This page collects 11 yttrium vacancies together with their defect formation energy, outward shift of the neighbours and maximum shift of a host atom, which we calculated with PET-OMAD-S using UPET.

```
crystal,crystal structure,defect,defect formation energy (eV),mean outward shift of neighbours (Å),max. shift of a host atom (Å)
YC6,P6_3/mmc,"Y vacancy, cell of 41 atoms",0.034,0.0,0.02
YIn3,Cu3Au type,"Y vacancy, cell of 31 atoms",0.400,-0.1,0.09
YAl3,P6_3/mmc,"Y vacancy, cell of 23 atoms",3.058,-0.1,0.22
Y2Sc2Si3,P-6m2,"Y vacancy (3-fold site), cell of 27 atoms",3.191,-0.3,0.32
Y2Pt2SiTe,R3m,"Y vacancy (10-fold site), cell of 23 atoms",3.704,-0.3,0.93
YSb,rock salt,"Y vacancy, cell of 31 atoms",4.478,0.0,0.05
Y2C2IBr,–,"Y vacancy (site 1 of 2), sheet, cell of 23 atoms",4.656,0.2,0.23
YAs,rock salt,"Y vacancy, cell of 31 atoms",6.112,0.0,0.03
Y2Sc3N5,R-3m,"Y vacancy, cell of 39 atoms",8.550,0.1,0.14
YSc2N3,P-3m1,"Y vacancy, cell of 23 atoms",8.861,0.1,0.13
YIn3N4,Pm-3m,"Y vacancy, cell of 31 atoms",9.569,0.1,0.07
```

The outward shift of the neighbours and the defect formation energy broadly move together here, with a larger outward shift of the neighbours typically paired with a higher defect formation energy. The Y vacancy in YC6 and the Y vacancy in Y2Pt2SiTe break the pattern: the Y vacancy in YC6 has the larger outward shift of the neighbours of the two (0.0 Å versus −0.3 Å), and still its defect formation energy (0.034 eV) is lower than that of the Y vacancy in Y2Pt2SiTe (3.704 eV). A further exception is found in the Y vacancy in YIn3 and the Y vacancy in Y2Sc2Si3, where the Y vacancy in YIn3 has the larger outward shift of the neighbours of the two (−0.1 Å versus −0.3 Å) while its defect formation energy (0.400 eV) is lower than that of the Y vacancy in Y2Sc2Si3 (3.191 eV). Looking at the defect formation energy, the values span from 0.034 eV for the Y vacancy in YC6 to 9.569 eV for the Y vacancy in YIn3N4. The 3 crystals that contain nitrogen have a mean defect formation energy of 8.993 eV, while the others average 3.204 eV.